### Table of minimum direct gaps for crystals that contain nitrogen

For 10 crystals that contain nitrogen, the table lists minimum direct gaps as calculated at the PBE level in VASP. The geometries come from a prior relaxation with PBEsol. I did not calculate the mean atomic mass. It follows from the chemical formula.

<table>
<tr><th>crystal</th><th>structure</th><th>minimum direct gap (eV)</th><th>mean atomic mass (u)</th></tr>
<tr><td>Si3Ge3N8</td><td>Cc</td><td>3.57</td><td>29.59</td></tr>
<tr><td>Zr3N2O3</td><td>Cmcm</td><td>2.97</td><td>43.71</td></tr>
<tr><td>Zr3N2O3</td><td>Cmc2_1</td><td>2.87</td><td>43.71</td></tr>
<tr><td>Ba3B2N4</td><td>P2_12_12_1</td><td>2.71</td><td>54.40</td></tr>
<tr><td>ZrSi2N4</td><td>P2_1/m</td><td>1.95</td><td>29.06</td></tr>
<tr><td>LaTiNO2</td><td>I2_12_12_1</td><td>1.37</td><td>46.56</td></tr>
<tr><td>ScAlN2</td><td>P-3m1</td><td>1.35</td><td>24.99</td></tr>
<tr><td>SrTaNO2</td><td>Pmc2_1</td><td>1.23</td><td>62.91</td></tr>
<tr><td>YSc2GaN4</td><td>C2/m</td><td>0.47</td><td>38.07</td></tr>
<tr><td>Sc3AlN4</td><td>I4/mmm</td><td>0.33</td><td>27.23</td></tr>
</table>

Of all entries, Si3Ge3N8 shows the largest minimum direct gap (3.57 eV) and Sc3AlN4 the smallest (0.33 eV). There is no evident tendency linking mean atomic mass and minimum direct gap among these entries. With mean atomic mass values of 29.59 u and 29.06 u, Si3Ge3N8 and ZrSi2N4 are almost equal in this respect, yet their minimum direct gap differs clearly: 3.57 eV against 1.95 eV.